**Calculated band gap, formation energy and mean nearest-neighbour distance of crystals of space group R3**

For 9 crystals of space group R3, the band gap, formation energy and mean nearest-neighbour distance were calculated with PBEsol, using VASP, and are collected in the table. The mean atomic mass is not a calculated result. It follows directly from the chemical formula.

\begin{tabular}{lrrrr}
\hline
crystal & band gap (eV) & formation energy (eV/atom) & mean nearest-neighbour distance (Å) & mean atomic mass (u) \\
\hline
Li2Sb2Te3O3 & 0.000 & -0.958 & 2.35 & 68.8 \\
Al3Pt4Ge & 0.000 & -0.854 & 2.58 & 116.7 \\
Al4Co3Ni & 0.000 & -0.491 & 2.37 & 42.9 \\
Ag6SbPS6 & 0.850 & -0.114 & 2.36 & 70.9 \\
Si2SnPbS6 & 1.090 & -0.414 & 2.21 & 57.4 \\
NaNb2AgO6 & 1.928 & -2.270 & 2.00 & 41.3 \\
La2ScBiO6 & 3.086 & -2.958 & 2.20 & 62.8 \\
LuY2ScO6 & 4.251 & -3.570 & 2.15 & 49.4 \\
Sc4Al3GaO12 & 4.311 & -3.174 & 1.95 & 26.1 \\
\hline
\end{tabular}

For Si2SnPbS6 and La2ScBiO6, the values of mean nearest-neighbour distance lie close together (2.21 Å, 2.20 Å), whereas those of band gap do not (1.090 eV, 3.086 eV). In general, the band gap is smaller where the mean nearest-neighbour distance is larger. One exception is given by Ag6SbPS6 and Li2Sb2Te3O3, with values of mean nearest-neighbour distance of 2.36 Å and 2.35 Å and values of band gap of 0.850 eV and 0.000 eV. Here the crystal with the larger mean nearest-neighbour distance, Ag6SbPS6, has the larger band gap. A mean band gap of 3.883 eV is found for the 3 crystals that contain scandium. For the others, the mean is 0.645 eV. Calculations of this kind leave open whether all of these crystals can be made, and some of them exist only on paper.